**Calculated effective hole mass and band gap for crystals that contain chlorine**

We calculated effective hole mass and band gap for 11 crystals that contain chlorine with PBE in GPAW 26.7.0, and the results are collected in the table below. The mean atomic mass column is worked out from the formula and is not an output of the calculations.

```
crystal              hole mass (mₑ)  mean atomic mass (u)  band gap (eV)
Sr2CaCl6 (I4/mmm)             2.241                    48          4.134
NaCl (CsCl type)              1.312                    29          3.977
Cs3ICl2 (P-6m2)               2.232                    99          3.696
LiInTl2Cl6 (P-3m1)            2.059                    74          3.559
CsLiPb2Cl6 (P4/mmm)           0.234                    77          2.196
Tl2BrCl (P4mm)                0.449                   131          1.993
CsPbBrCl2 (P4/mmm)            0.200                    98          1.815
K2CuBiCl6 (Fm-3m)             0.488                    56          0.910
InAgPCl (P3m1)                0.200                    72          0.825
Na3VAs2Cl2 (Fmm2)             0.912                    43          0.494
NaSnBr2Cl (P4/mmm)            0.056                    67          0.466
```

In most cases a larger effective hole mass goes along with a larger band gap. Compare Na3VAs2Cl2 with CsLiPb2Cl6: Na3VAs2Cl2 has the larger effective hole mass, 0.912 mₑ against 0.234 mₑ, and still its band gap is smaller, 0.494 eV against 2.196 eV. Of all the crystals listed, Sr2CaCl6 has the largest band gap (4.134 eV) and NaSnBr2Cl the smallest (0.466 eV). One thing to remember: calculated with PBE, band gaps are usually smaller than measured.